## Computed effective electron mass, effective hole mass and band gap for crystals of three elements

Using PW91 in GPAW 26.7.0, we computed the effective electron mass, effective hole mass and band gap of 11 crystals of three elements. The table summarizes what came out. Structural relaxation was done separately, with PBE, ahead of the calculations reported here. The mean atomic mass in the table is not a calculated result. It follows directly from the formula.

| crystal | structure | electron mass (mₑ) | hole mass (mₑ) | band gap (eV) | mean atomic mass (u) |
|---|---|---|---|---|---|
| SnSiO4 | C222_1 | 0.667 | 3.729 | 3.0 | 35.1 |
| ScGa3O6 | R3 | 0.309 | 1.989 | 3.1 | 35.0 |
| Si2SnS6 | C2 | 0.492 | 1.741 | 1.4 | 40.8 |
| SnPTe3 | P2_1/c | 0.335 | 1.215 | 0.5 | 106.5 |
| RbAgSe | I4/mmm | 0.417 | 1.109 | 1.5 | 90.8 |
| ZrGeO3 | Amm2 | 0.604 | 0.870 | 2.5 | 42.4 |
| HfGeO3 | Amm2 | 0.578 | 0.853 | 2.5 | 59.8 |
| Zn3TeO2 | Cmc2_1 | 0.103 | 0.808 | 0.4 | 59.3 |
| CuAg3Br4 | P-43m | 0.166 | 0.630 | 0.5 | 88.3 |
| Ga5AsP4 | Imm2 | 0.082 | 0.188 | 1.2 | 54.7 |
| Cd8TeSe7 | P3m1 | 0.050 | 0.150 | 0.4 | 98.7 |

Sorting by band gap and by effective electron mass gives broadly similar orders, since crystals with a larger band gap tend to have a larger effective electron mass. A counterexample: ScGa3O6 (band gap 3.1 eV, effective electron mass 0.309 mₑ) and Si2SnS6 (band gap 1.4 eV, effective electron mass 0.492 mₑ). The band gap of ScGa3O6 is larger, yet its effective electron mass is smaller. Group the rows into the 3 crystals that contain tellurium and the rest. The first group has a mean effective electron mass of 0.163 mₑ, the second a mean of 0.414 mₑ.